**Calculated longitudinal speed of sound and Young's modulus of crystals of space group P-3m1**

UPET calculations at the PET-OMat-S level were carried out for 17 crystals of space group P-3m1, and the resulting longitudinal speed of sound and Young's modulus are tabulated below.

| crystal | longitudinal speed of sound (km/s) | Young's modulus (GPa) |
|---|---|---|
| Zr2NbCN2 | 7.84 | 373 |
| Zr2BC | 7.39 | 283 |
| TiMnP2 | 7.09 | 206 |
| CoRu4 | 6.40 | 391 |
| Zr2WN3 | 6.40 | 263 |
| Hf2TaC3 | 6.17 | 448 |
| CoNi2 | 5.99 | 252 |
| CoCu | 5.32 | 177 |
| Mn2Fe | 5.26 | 175 |
| CoCu2 | 5.16 | 165 |
| MgZn2Se2S | 4.67 | 87 |
| Zn2SnS3 | 4.61 | 74 |
| Lu2MgC2 | 4.48 | 122 |
| NiCuTe2 | 3.76 | 60 |
| AuRhSn2 | 3.62 | 92 |
| SrMg2Bi2 | 3.23 | 50 |
| In4Au3Sn2 | 2.59 | 39 |

Of all entries, the Young's modulus is highest for Hf2TaC3 (448 GPa) and lowest for In4Au3Sn2 (39 GPa). Crystals with a higher Young's modulus tend to have a higher longitudinal speed of sound as well.

Against this trend, the longitudinal speed of sound of Hf2TaC3 (6.17 km/s) is lower than that of Zr2BC (7.39 km/s), even though the Young's modulus of Hf2TaC3 (448 GPa) is higher than that of Zr2BC (283 GPa). For the 4 crystals that contain carbon, the Young's modulus averages 306 GPa, whereas the remaining crystals average 156 GPa.